# Results for crystals of space group R3m that contain carbon (density, density of states at the Fermi level and mean nearest-neighbour distance)

For this table I ran CP2K 2026.2 with PBE on 7 crystals of space group R3m that contain carbon and took their density, density of states at the Fermi level and mean nearest-neighbour distance from the output.

| crystal | density (g/cm³) | DOS at the Fermi level (states/eV per atom) | mean nearest-neighbour distance (Å) |
|---|---|---|---|
| GePb2C | 7.78 | 0.262 | 2.475 |
| Sn3C | 6.24 | 0.407 | 2.401 |
| GeSn2C | 5.75 | 0.159 | 2.364 |
| Al4SnC2 | 3.76 | 0.206 | 2.163 |
| Ge3C | 5.29 | 0.137 | 2.154 |
| Al4GeC2 | 3.33 | 0.240 | 2.137 |
| Si3C | 2.69 | 0.171 | 2.031 |

GePb2C comes out on top in density at 7.78 g/cm³, while Si3C sits at the bottom with 2.69 g/cm³. As far as I can see, density and mean nearest-neighbour distance tend to rise together here. I'd point out Ge3C and Al4SnC2 as a counterexample. Ge3C has a density of 5.29 g/cm³ and Al4SnC2 one of 3.76 g/cm³, while their mean nearest-neighbour distances are 2.154 Å and 2.163 Å, so the mean nearest-neighbour distance of Ge3C is smaller. The series Si3C 2.69 g/cm³, Ge3C 5.29 g/cm³, Sn3C 6.24 g/cm³ shows the density growing steadily as the element moves down the group.